Work function, mean nearest-neighbour distance and density of states near the Fermi level for a set of films that contain germanium

The table lists work function, mean nearest-neighbour distance and density of states near the Fermi level for 11 films that contain germanium, calculated with PBEsol in Quantum ESPRESSO 7.5.

| crystal | crystal structure | film | work function (eV) | mean nearest-neighbour distance (Å) | DOS within 0.2 eV of the Fermi level (states/eV per atom) |
|---|---|---|---|---|---|
| Si2GeC(11-20) | R3m | 6.8 Å | 4.61 | 2.0534 | 0.20 |
| NiPtSiGe(110) | P4mm | 9.5 Å | 4.90 | 2.3490 | 0.24 |
| Si5Ge4C(11-20) | R3m | 5.6 Å | 4.70 | 2.2597 | 0.32 |
| CoNiSiGe(010) | Pmc2_1 | 11.6 Å | 4.37 | 2.2622 | 0.36 |
| NiGe(100) | Pnma | 10.6 Å | 4.68 | 2.3420 | 0.45 |
| LaAlGe(110) | – | 8 Å, Al at the surface | 3.63 | 2.6882 | 0.50 |
| TiPdGe(10-10) | P-62m | 18.9 Å | 4.42 | 2.5377 | 0.51 |
| PdGe(001) | Pnma | 6.2 Å | 4.45 | 2.4747 | 0.54 |
| TiGe2(100) | Fddd | 7.5 Å | 4.08 | 2.5481 | 0.84 |
| YCo2Ge2(100) | I4/mmm | 7.8 Å | 4.32 | 2.4066 | 0.84 |
| Ni2Ge(010) | Pnma | 3.8 Å | 4.80 | 2.3901 | 1.12 |

A larger mean nearest-neighbour distance mostly goes with a higher density of states near the Fermi level in this table. The tendency does not hold for LaAlGe(110) compared with Ni2Ge(010). With mean nearest-neighbour distance values of 2.6882 Å and 2.3901 Å, their densities of states near the Fermi level are 0.50 states/eV per atom and 1.12 states/eV per atom, so the density of states near the Fermi level of LaAlGe(110) is lower. The mean nearest-neighbour distance ranges from 2.0534 Å for Si2GeC(11-20) to 2.6882 Å for LaAlGe(110).